Calculations with r2SCAN+rVV10 in VASP gave the formation energy and Fermi velocity of the 13 crystals of two elements listed here.

```
crystal    structure  formation energy (eV/atom)  mean Fermi velocity (×10⁵ m/s)
Al3Ag     Cu3Au type                        0.08                          13.528
TaN        rock salt                       −1.04                          10.151
ScS        rock salt                       −2.19                           7.588
LaS        rock salt                       −2.52                           7.330
NbW             Cmmm                       −0.02                           7.291
WMo           P4/mmm                        0.40                           6.874
Ta2Ag           Fmmm                        0.15                           4.705
CO       zinc blende                        2.36                           4.343
PtRu3           Pmm2                        0.05                           4.081
FePd       CsCl type                       −0.01                           3.475
NiSe          P4/nmm                       −0.25                           2.938
AuO2            R-3m                        0.18                           2.439
FeS        rock salt                       −0.35                           2.176
```

The highest Fermi velocity was calculated for Al3Ag, at 13.528 ×10⁵ m/s, and the lowest Fermi velocity for FeS, at 2.176 ×10⁵ m/s. No clear relation between the Fermi velocity and the formation energy appeared in this table. LaS and NbW had nearly the same Fermi velocity, 7.330 ×10⁵ m/s and 7.291 ×10⁵ m/s, but clearly different values of formation energy, −2.52 eV/atom and −0.02 eV/atom.